## Films that contain titanium, calculated mean nearest-neighbour distance and surface energy

Calculated mean nearest-neighbour distance and surface energy of 11 films that contain titanium (PET-MAD-S 1.6, UPET 0.3.1).

```
crystal,crystal structure,film,mean nearest-neighbour distance (Å),surface energy (J/m²)
HfTiO4(110),I4_1/amd,9.6 Å,1.857,1.14
Ti4MoN5(100),C2/m,4.3 Å,1.942,3.00
ZrTiN2(10-10),R-3m,5.3 Å,1.998,2.74
Ti2N(100),rutile,5.0 Å,2.010,2.83
Ti3CN2(001),Immm,4.5 Å,2.073,3.27
TiMoN2(10-10),P-3m1,7.4 Å,2.074,2.13
TiNbC2(11-20),R-3m,4.6 Å,2.144,3.85
Zr4TiC5(100),C2/m,19.0 Å,2.230,3.85
ZrTiSi2(100),Pmn2_1,3.7 Å,2.512,1.93
TiVGe2(100),Imm2,6.4 Å,2.533,1.76
TiAl(101),P4/mmm,4.6 Å,2.775,1.87
```

Surface energy and mean nearest-neighbour distance show no clear relation in this table. The largest mean nearest-neighbour distance belongs to TiAl(101), at 2.775 Å. The smallest mean nearest-neighbour distance belongs to HfTiO4(110), at 1.857 Å.